For 9 crystals that contain antimony, the formation energies were computed at the PBE level with Quantum ESPRESSO 7.5. The table gives the results. The mean atomic mass column is computed from the chemical formula alone.

```
crystal      structure  formation energy (eV/atom)  mean atomic mass (u)
AlGa2Sb2P         P3m1                     -0.2002                  73.5
Al2In5Sb7          R3m                     -0.1189                 105.7
In8SbP7             Cm                     -0.2034                  78.6
AlGa4InSb6          Cm                     -0.1520                  95.9
Ga4InSb3As2        R3m                     -0.1697                  90.9
In3SbP2             Cc                     -0.1700                  88.0
Ga5In3Sb8         P3m1                     -0.1142                 104.2
YSc2Al2Sb5         R3m                     -0.4910                  84.2
Ga5Sb4P            R3m                     -0.1689                  86.7
```

At the top of the formation energy range stands Ga5In3Sb8 with -0.1142 eV/atom. At the bottom stands YSc2Al2Sb5 with -0.4910 eV/atom. The table shows a tendency for the formation energy to rise along with the mean atomic mass. An exception appears between YSc2Al2Sb5 (mean atomic mass 84.2 u, formation energy -0.4910 eV/atom) and AlGa2Sb2P (mean atomic mass 73.5 u, formation energy -0.2002 eV/atom). The mean atomic mass is higher for YSc2Al2Sb5, but its formation energy is lower. The mean formation energy is -0.1547 eV/atom for the 6 crystals that contain indium and -0.2867 eV/atom for the remaining ones.